Crystals of space group I-4m2: Debye temperature and shear modulus

UPET was used to calculate the Debye temperature and shear modulus of 14 crystals of space group I-4m2 with PET-OMAD-S, and the results were entered in the table.

```
crystal       elastic Debye temperature (K)  shear modulus (GPa)
TiTaNb2C4                             624.0                  155
LaYV2O8                               430.3                   43
TiWC                                  414.1                   90
Lu2VPO8                               409.7                   51
Ga2InP3                               342.1                   37
YGa2N3                                339.6                   32
In3P2N                                303.7                   35
Al3Ga2In2As7                          293.5                   31
ZnBeTeSe                              293.2                   32
Al2GaSb2As                            282.6                   30
In3AsP2                               268.0                   29
Ga3Sb2As                              259.2                   30
In3As2P                               246.9                   27
AlIn2SbP2                             243.8                   22
```

The highest shear modulus was calculated for TiTaNb2C4, at 155 GPa, and the lowest shear modulus for AlIn2SbP2, at 22 GPa. The crystals with the higher Debye temperature generally also had the higher shear modulus. The tendency did not hold for LaYV2O8 and TiWC. With a higher Debye temperature (430.3 K against 414.1 K), LaYV2O8 nevertheless had the lower shear modulus of the two (43 GPa against 90 GPa).